### Elemental crystals: volume per atom, Fermi velocity and density

Listed here are 10 elemental crystals with their volume per atom, Fermi velocity and density. I obtained every value from vdW-DF calculations run in SIESTA 5.4.2.

```
crystal  structure  volume per atom (Å³)  mean Fermi velocity (×10⁵ m/s)  density (g/cm³)
Ti          P6/mmm                  17.6                            2.08            4.518
Ti             hcp                  17.9                            2.62            4.452
Ti             fcc                  17.8                            3.32            4.455
Sr             bcc                  52.3                            3.44            2.784
Pt             fcc                  16.4                            3.53           19.698
Co             fcc                  11.4                            3.61            8.594
Ca             fcc                  41.5                            3.98            1.605
Li            R-3m                  20.1                            7.75            0.574
W              bcc                  16.6                            7.95           18.414
Cu             fcc                  12.5                           11.35            8.431
```

As a rule, a larger volume per atom goes with a lower density here, with some exceptions. The tendency does not hold for Sr and Li. Although Sr has the larger volume per atom, 52.3 Å³ compared with 20.1 Å³, its density of 2.784 g/cm³ is higher than the 0.574 g/cm³ of Li. The mean atomic mass of Sr is 87.62 u, compared with 6.94 u for Li. Since density is mass per volume, this heavier average more than makes up for the larger volume per atom of Sr, and Sr ends up the denser of the two. I see the same kind of exception when comparing Pt with Co. The volume per atom of Pt is larger, 16.4 Å³ against 11.4 Å³, yet the density of Pt is higher, 19.698 g/cm³ against 8.594 g/cm³ for Co. Although the atoms of Pt take up more room than those of Co, Pt has the higher density. This follows from the mean atomic mass, which is 195.08 u for Pt and 58.93 u for Co. The larger mass outweighs the larger volume. At the top end of density is Pt with 19.698 g/cm³. At the bottom end is Li with 0.574 g/cm³.